## Calculated mean nearest-neighbour distance and density of states near the Fermi level of crystals that contain indium

The table below lists the mean nearest-neighbour distance and density of states near the Fermi level of 13 crystals that contain indium. All values were calculated with PBEsol in VASP 6.6.1.

```
crystal            mean nearest-neighbour distance (Å)  DOS within 0.2 eV of the Fermi level (states/eV per atom)
In3Ag (Cmmm)                                    3.1393                                                       0.39
InBi (rock salt)                                3.1011                                                       0.63
Ga2In2GeTe5 (R3m)                               2.9611                                                       0.40
In4Cu (C2/m)                                    2.8693                                                       0.44
InAgSn2 (P-3m1)                                 2.8574                                                       0.39
In4AuPt (R-3m)                                  2.7580                                                       0.35
InCu2Au (F-43m)                                 2.7086                                                       0.26
TiInCu2 (Heusler)                               2.6697                                                       0.48
LaGaInNi (Cmmm)                                 2.6372                                                       0.75
LaGaInCo (Cmmm)                                 2.6282                                                       0.92
Ga2InSb2As (P3m1)                               2.5894                                                       0.08
In2Fe3 (R-3m)                                   2.5297                                                       0.86
In4SbAs2N (Pmm2)                                2.5101                                                       0.17
```

The mean nearest-neighbour distance did not follow the density of states near the Fermi level in any recognizable way among these crystals. The largest mean nearest-neighbour distance in the table was found for In3Ag (3.1393 Å), the smallest for In4SbAs2N (2.5101 Å).